Results for crystals of two elements: volume per atom and density

This table gives the volume per atom and density of 11 crystals of two elements as calculated with PBEsol in VASP 6.6.1. No calculation enters the mean atomic mass, which follows from the composition given by each formula.

<table>
<tr><th>crystal</th><th>structure</th><th>mean atomic mass (u)</th><th>volume per atom (Å³)</th><th>density (g/cm³)</th></tr>
<tr><td>Li2Cl3</td><td>R-3c</td><td>24.05</td><td>18.4</td><td>2.174</td></tr>
<tr><td>Si4Sn</td><td>R-3m</td><td>46.21</td><td>22.6</td><td>3.392</td></tr>
<tr><td>Si7Ge9</td><td>P3m1</td><td>53.14</td><td>21.4</td><td>4.117</td></tr>
<tr><td>CuSe</td><td>P4_2/mmc</td><td>71.26</td><td>20.5</td><td>5.766</td></tr>
<tr><td>InI</td><td>Cmcm</td><td>120.86</td><td>34.7</td><td>5.791</td></tr>
<tr><td>GeSn</td><td>Amm2</td><td>95.67</td><td>22.7</td><td>7.004</td></tr>
<tr><td>WO3</td><td>P4/ncc</td><td>57.96</td><td>13.6</td><td>7.075</td></tr>
<tr><td>TiIn2</td><td>I4/mmm</td><td>92.50</td><td>20.6</td><td>7.457</td></tr>
<tr><td>PbSe</td><td>CsCl type</td><td>143.09</td><td>25.5</td><td>9.327</td></tr>
<tr><td>Nb2Mo5</td><td>Fmmm</td><td>95.08</td><td>15.9</td><td>9.942</td></tr>
<tr><td>IrMo3</td><td>P3m1</td><td>120.02</td><td>15.1</td><td>13.194</td></tr>
</table>

Crystals with a higher density tend to have a higher mean atomic mass as well. TiIn2 and InI go against this tendency: TiIn2 has the higher density (7.457 g/cm³ against 5.791 g/cm³), yet its mean atomic mass is lower, 92.50 u against 120.86 u.

Comparing InI with TiIn2, the mean atomic mass is larger for InI, but the volume per atom is larger as well, 34.7 Å³ against 20.6 Å³. This is why InI is the less dense crystal. No crystal here exceeds IrMo3 in density, which reaches 13.194 g/cm³, and none falls below Li2Cl3, which comes to 2.174 g/cm³. CuSe and InI have nearly the same density, 5.766 g/cm³ and 5.791 g/cm³, but clearly different mean atomic mass: 71.26 u against 120.86 u.